The table lists the band gap, effective electron mass, effective hole mass and formation energy of 11 crystals of space group R3, calculated with PBEsol in VASP.

\begin{tabular}{lrrrr}
\hline
crystal & band gap (eV) & electron mass (mₑ) & hole mass (mₑ) & formation energy (eV/atom) \\
\hline
TiCdSb2S6 & 0.8 & 0.561 & 0.6 & -0.6107 \\
ZnCd5Se4S2 & 0.8 & 0.079 & 0.2 & -0.5951 \\
K6NbVSe8 & 1.3 & 1.224 & 1.1 & -1.0303 \\
LuAlGa2S6 & 1.3 & 0.217 & 0.9 & -1.0216 \\
Hf2ZnHgO6 & 1.7 & 0.352 & 1.4 & -2.4556 \\
LuGa4In3O12 & 1.9 & 0.227 & 2.9 & -1.9688 \\
Li2SnTeO6 & 2.0 & 0.472 & 2.4 & -1.6753 \\
AlGa5N6 & 2.3 & 0.198 & 0.5 & -0.7733 \\
YAl2Ga5O12 & 3.0 & 0.291 & 3.1 & -2.4193 \\
B6PN5 & 3.4 & 0.405 & 1.2 & -0.8738 \\
LuAl2GaO6 & 3.9 & 0.363 & 3.2 & -2.9460 \\
\hline
\end{tabular}

For most crystals in the table, a higher formation energy is accompanied by a smaller effective hole mass. Against this tendency, the effective hole mass of LuGa4In3O12 (2.9 mₑ) is larger than that of Hf2ZnHgO6 (1.4 mₑ), even though the formation energy of LuGa4In3O12 (-1.9688 eV/atom) is higher than that of Hf2ZnHgO6 (-2.4556 eV/atom). The formation energy ranges from -2.9460 eV/atom for LuAl2GaO6 to -0.5951 eV/atom for ZnCd5Se4S2. Although the formation energy is almost equal for Hf2ZnHgO6 and YAl2Ga5O12, at -2.4556 eV/atom and -2.4193 eV/atom, the effective hole mass differs markedly: 1.4 mₑ for Hf2ZnHgO6 against 3.1 mₑ for YAl2Ga5O12. Averaged over the 5 crystals that contain oxygen, the formation energy is -2.2930 eV/atom. For the other crystals the average is -0.8175 eV/atom. Band gaps calculated with PBEsol are usually smaller than measured ones.